Data on crystals that contain oxygen: effective electron mass and band gap

Listed here are 16 crystals that contain oxygen with their effective electron mass and band gap. All values were calculated with revPBE in SIESTA. All calculations use structures relaxed beforehand with r2SCAN.

\begin{tabular}{lrr}
\hline
crystal & electron mass (mₑ) & band gap (eV) \\
\hline
KTi2BiO6 (Fm-3m) & 0.291 & 1.452 \\
BaNaTiBiO6 (F-43m) & 0.345 & 0.693 \\
ScInO3 (R32) & 0.363 & 3.025 \\
Na2ZnSiO4 (Pc) & 0.432 & 3.606 \\
BaSrHf2O6 (P4/mmm) & 0.465 & 3.701 \\
GeO2 (P4\_12\_12) & 0.475 & 3.595 \\
BaSrZr2O6 (P4/mmm) & 0.493 & 3.205 \\
Sr2ZrHfO6 (P4/mmm) & 0.508 & 3.440 \\
LaZrNO2 (Pmma) & 0.527 & 1.420 \\
BaHfAl2O6 (P4/mmm) & 0.548 & 2.127 \\
SrTiO3 (cubic perovskite) & 0.557 & 1.856 \\
BaSrTi2O6 (P4/mmm) & 0.568 & 1.803 \\
BaSrTi2O6 (Pmma) & 0.574 & 1.794 \\
BaTiO3 (cubic perovskite) & 0.588 & 1.767 \\
LaLu2YO6 (Pm) & 0.630 & 3.601 \\
BaSrHfTiO6 (Pmmm) & 0.645 & 2.374 \\
\hline
\end{tabular}

Of all entries, BaSrHf2O6 has the largest band gap (3.701 eV) and BaNaTiBiO6 the smallest (0.693 eV). Between band gap and effective electron mass, the table shows no evident trend. The 7 crystals that contain titanium have a mean band gap of 1.677 eV, while the others average 3.080 eV. A close match in band gap does not mean a close match in effective electron mass: Na2ZnSiO4 and LaLu2YO6 have 3.606 eV and 3.601 eV, but 0.432 mₑ and 0.630 mₑ. Replacing one element by the next heavier member of its group raises the band gap each time: BaSrTi2O6 (P4/mmm) 1.803 eV, BaSrZr2O6 3.205 eV, BaSrHf2O6 3.701 eV.